For 7 crystals that contain sulfur, the table shows the effective hole mass, effective electron mass and band gap. These were obtained from PBE calculations in GPAW. The geometry of each crystal was relaxed beforehand, using rVV10. The column with the mean atomic mass is not a computed result. It is derived from the formula.

```
crystal    structure  hole mass (mₑ)  electron mass (mₑ)  band gap (eV)  mean atomic mass (u)
Ge4TeSeSO         Pm            0.47                0.40          0.383                    68
Mo2SeS3         P3m1            0.85                0.68          0.671                    61
Ge4TeSeS2         Pm            0.36                0.32          0.735                    70
W2SeS3          P3m1            0.75                0.46          0.876                    90
ZnPbS2        P6_3mc            0.67                0.32          0.899                    84
BeSnS2         P-6m2            1.75                1.11          1.186                    48
Pb4SO3            Pm            1.40                0.62          1.420                   114
```

In most cases, a larger effective hole mass goes with a larger effective electron mass. ZnPbS2 does not fit the pattern when set beside Ge4TeSeSO. Its effective hole mass is larger (0.67 mₑ against 0.47 mₑ). Its effective electron mass is smaller (0.32 mₑ against 0.40 mₑ). With PBE, band gaps usually come out smaller than in measurement.